### Table of shear modulus, mean nearest-neighbour distance and elastic constant C11 for crystals of two elements

Calculations with revPBE in the unnamed plane-wave code give the shear modulus, mean nearest-neighbour distance and elastic constant C11 listed below for 14 crystals of two elements.

| crystal | structure | shear modulus (GPa) | mean nearest-neighbour distance (Å) | C11 (GPa) |
|---|---|---|---|---|
| TaN | rock salt | 104 | 2.2160 | 679.70 |
| NbN | rock salt | 120 | 2.2180 | 619.34 |
| TiN | rock salt | 182 | 2.1333 | 554.96 |
| TaIr3 | Cu3Au type | 206 | 2.7822 | 522.27 |
| FeIr3 | Cu3Au type | 156 | 2.7159 | 425.74 |
| HfIr3 | Cu3Au type | 151 | 2.8154 | 399.38 |
| ZrIr3 | Cu3Au type | 148 | 2.8211 | 393.23 |
| CrN | rock salt | 113 | 2.0920 | 368.32 |
| ScIr3 | Cu3Au type | 111 | 2.7988 | 319.72 |
| InN | rock salt | 91 | 2.3665 | 234.11 |
| CoSi2 | fluorite | 64 | 2.3303 | 229.77 |
| NiSi2 | fluorite | 47 | 2.3678 | 175.05 |
| AlP | wurtzite | 45 | 2.3940 | 146.45 |
| AlAs | wurtzite | 38 | 2.4916 | 120.73 |

On the whole, a higher elastic constant C11 goes together with a higher shear modulus in this table. The tendency does not hold for every pair. For TaN, the elastic constant C11 is higher than for HfIr3 (679.70 GPa and 399.38 GPa), but the shear modulus is lower (104 GPa and 151 GPa).

The highest elastic constant C11 in the table belongs to TaN, at 679.70 GPa, and the lowest to AlAs, at 120.73 GPa. The mean elastic constant C11 is 491.29 GPa for the 5 crystals that contain nitrogen and 303.59 GPa for the others.